Using VASP with MS2, density of states near the Fermi level and lattice parameter c were calculated for 6 crystals of space group P-3m1. The table gives the results. Mean atomic masses come from the formulas, not from the calculations.

| crystal | mean atomic mass (u) | DOS within 0.2 eV of the Fermi level (states/eV per atom) | c (Å) |
|---|---|---|---|
| In3Ni2 | 92.37 | 0.3 | 5.29 |
| Hf2TaC3 | 95.66 | 0.2 | 7.90 |
| Hf2TiC3 | 73.48 | 0.1 | 7.81 |
| In3Pd2 | 111.46 | 0.3 | 5.54 |
| CoCuSn2 | 89.97 | 0.6 | 5.03 |
| Cd3Pd2 | 110.01 | 0.4 | 5.49 |

- The density of states near the Fermi level ranges from 0.1 states/eV per atom for Hf2TiC3 to 0.6 states/eV per atom for CoCuSn2.
- Broadly, where the density of states near the Fermi level is higher, the lattice parameter c is smaller.
- Compare Hf2TaC3 with Hf2TiC3. The density of states near the Fermi level of Hf2TaC3 is 0.2 states/eV per atom, that of Hf2TiC3 0.1 states/eV per atom, and yet the lattice parameter c of Hf2TaC3 (7.90 Å) is larger than that of Hf2TiC3 (7.81 Å).